For 8 crystals that contain copper, the table gives the band gaps as calculated with TASK in VASP. The calculations start from crystal structures that r2SCAN has already relaxed. The mean atomic mass does not come from the calculations. It follows from the formula.

| crystal | structure | band gap (eV) | mean atomic mass (u) |
|---|---|---|---|
| CuCNO | Cm | 3.1 | 26.39 |
| CuCNO | P6_3mc | 2.6 | 26.39 |
| AlGaCu2O4 | Imm2 | 2.3 | 35.97 |
| MgCu2SnS4 | I-4 | 1.1 | 49.79 |
| Cu2ZnSnS4 | I-4 | 0.9 | 54.93 |
| CuSiAsS | R3m | 0.7 | 49.65 |
| Cu2ZnSnS4 | I-42m | 0.7 | 54.93 |
| Cu7Ag | P-6m2 | 0.0 | 69.09 |

The band gap is largest for CuCNO (Cm) and smallest for Cu7Ag: 3.1 eV against 0.0 eV. Where the mean atomic mass is higher, the band gap tends to be smaller. The tendency fails for Cu2ZnSnS4 (I-4) against CuSiAsS: the mean atomic mass of Cu2ZnSnS4 (I-4) is higher (54.93 u versus 49.65 u), and still its band gap is larger (0.9 eV versus 0.7 eV). On average, the band gap is 2.7 eV for the 3 crystals that contain oxygen and 0.7 eV for the others.